**Point defects in crystals that contain hafnium, maximum atomic spin moment and maximum gap near the Fermi level**

I calculated the maximum atomic spin moment and maximum gap near the Fermi level of 6 point defects in crystals that contain hafnium with BLYP, using SIESTA 5.4.2, and collected the results in the table below. The structures used here had already been relaxed with r2SCAN.

| crystal | crystal structure | defect | max. spin moment of an atom (μB) | max. gap near the Fermi level (eV) |
|---|---|---|---|---|
| ZrHfGe2O8 | I-4 | 12.5% Ga | 0.1 | 3.887 |
| BaSrHf2O6 | Cmmm | Hf vacancy, cell of 29 atoms | 0.6 | 3.461 |
| Hf3Si3N8 | C2 | N vacancy (site 3 of 4), cell of 27 atoms | 0.4 | 1.416 |
| HfSn3O8 | C222 | 4.17% N | 0.9 | 1.248 |
| HfCoBi | half-Heusler | Fe-doped, cell of 24 atoms | 1.0 | 0.713 |
| SrHfFe2O6 | R3 | Sr vacancy, cell of 39 atoms | 3.7 | 0.427 |

Most crystals with a larger maximum atomic spin moment come out with a smaller maximum gap near the Fermi level. The Hf vacancy in BaSrHf2O6 has a larger maximum atomic spin moment than the N vacancy in Hf3Si3N8 (0.6 μB against 0.4 μB), yet its maximum gap near the Fermi level is larger (3.461 eV against 1.416 eV). In this table the Sr vacancy in SrHfFe2O6 reaches the largest maximum atomic spin moment, 3.7 μB, while ZrHfGe2O8 with 12.5% Ga has the smallest maximum atomic spin moment, 0.1 μB.